# Table of volume per atom and density for crystals that contain tungsten

Each row of the table is one of 6 crystals that contain tungsten. The columns hold volume per atom and density. These were obtained from calculations with AM05 in SIESTA.

\begin{tabular}{lrr}
\hline
crystal & volume per atom (Å³) & density (g/cm³) \\
\hline
HfNbW2O8 (P2/m) & 11.629 & 9.127 \\
ZrHfW2Si4 (Pm) & 15.359 & 10.132 \\
WMo2 (Fmmm) & 15.492 & 13.424 \\
VW (CsCl type) & 14.246 & 13.683 \\
TaNbRuW (F-43m) & 15.827 & 14.656 \\
Nb2W3 (Fmmm) & 16.312 & 15.012 \\
\hline
\end{tabular}

Crystals with a higher density mostly have a larger volume per atom as well. Compare VW with ZrHfW2Si4. The density is 13.683 g/cm³ for VW and 10.132 g/cm³ for ZrHfW2Si4, so it is higher for VW. The volume per atom is 14.246 Å³ for VW and 15.359 Å³ for ZrHfW2Si4, which is smaller for VW. Density equals mean atomic mass over volume per atom. The factor 1.6605 converts u per Å³ into g/cm³.